# Crystals that contain nitrogen: shear modulus, transverse speed of sound, mean nearest-neighbour distance and longitudinal speed of sound

Each of the 7 crystals that contain nitrogen in the table was calculated with MACE-MPA-0 in MACE, and the rows give the resulting shear modulus, transverse speed of sound, mean nearest-neighbour distance and longitudinal speed of sound.

```
crystal       structure  shear modulus (GPa)  transverse speed of sound (km/s)  mean nearest-neighbour distance (Å)  longitudinal speed of sound (km/s)
Si3N4             I-43d               152.77                              6.69                               1.7550                               11.65
Li4Ge3SnN4O4         P1                51.44                              3.49                               1.8550                                5.86
Co3Ni3N2           P312                66.00                              2.82                               1.8632                                5.79
TiTaWN3              Pm               133.94                              3.29                               2.1516                                6.44
NbVCN                Pm               107.78                              3.96                               2.1591                                8.18
Hf2Ta3N5           R-3m                75.46                              2.29                               2.2221                                5.40
ZrMoN2           P4/mmm                91.30                              3.40                               2.2420                                7.15
```

The transverse speed of sound and the longitudinal speed of sound move mostly in the same direction: a higher transverse speed of sound usually goes with a higher longitudinal speed of sound. Li4Ge3SnN4O4 and TiTaWN3 go against this tendency: Li4Ge3SnN4O4 has the higher transverse speed of sound (3.49 km/s against 3.29 km/s), yet its longitudinal speed of sound is lower, 5.86 km/s against 6.44 km/s. In the transverse speed of sound column, the top value is found for Si3N4 and the bottom value for Hf2Ta3N5, 6.69 km/s and 2.29 km/s respectively. It should be kept in mind that some of these crystals exist only on paper, and calculations like these do not show whether they can be made.